This table gives density and Fermi velocity for 7 crystals of space group I-4m2. The values are not measured. They were calculated with PBEsol, using VASP 6.6.1.

```
crystal,density (g/cm³),mean Fermi velocity (×10⁵ m/s)
MgZnGa,4.3,11.189
MgGaIn,4.9,12.352
GaSi,4.9,11.660
TiAlAgRu,7.9,3.399
NiPtSi,11.4,5.770
NiPtGe,12.2,8.486
CoNiPt2,16.3,2.852
```

CoNiPt2 has the highest density, 16.3 g/cm³. MgZnGa has the lowest, 4.3 g/cm³. Crystals with a higher density mostly have a lower Fermi velocity. This is a tendency, not a strict rule. Compare NiPtGe and TiAlAgRu. NiPtGe has the higher density, 12.2 g/cm³ against 7.9 g/cm³. Its Fermi velocity, however, is higher: 8.486 ×10⁵ m/s against 3.399 ×10⁵ m/s. The mean density is 13.3 g/cm³ for the 3 crystals that contain nickel and 5.5 g/cm³ for the crystals that do not.